Surface energy and mean nearest-neighbour distance of films with (100) faces that contain arsenic

The table below lists the surface energy and mean nearest-neighbour distance of 9 films with (100) faces that contain arsenic, as calculated with MACE-MPA-0 in MACE.

```
crystal          crystal structure    film  surface energy (J/m²)  mean nearest-neighbour distance (Å)
AuSnAs(100)                     C2  16.7 Å                    0.3                                 2.60
HfCdAs2O8(100)               I-4m2  10.3 Å                    0.4                                 1.81
GaIn2As3(100)                 Imm2   6.3 Å                    0.5                                 2.54
In5AsP4(100)                  Imm2   6.4 Å                    0.5                                 2.55
Al4InAs2P3(100)               Imm2   8.0 Å                    0.7                                 2.39
SrPd2As2(100)               I4/mmm   6.5 Å                    0.7                                 2.66
NiRhAs(100)                 P4/nmm   7.1 Å                    1.3                                 2.37
CrFeAs(100)                 P4/nmm   7.1 Å                    1.4                                 2.45
NbAsP(100)                    C2/m  16.1 Å                    1.4                                 2.56
```

For this set of crystals, knowing the mean nearest-neighbour distance gives little indication of the surface energy. For GaIn2As3(100) and NbAsP(100) the mean nearest-neighbour distance is nearly identical (2.54 Å and 2.56 Å), while the surface energy differs noticeably (0.5 J/m² and 1.4 J/m²). At the upper end of the mean nearest-neighbour distance values stands SrPd2As2(100), with 2.66 Å. At the lower end stands HfCdAs2O8(100), with 1.81 Å.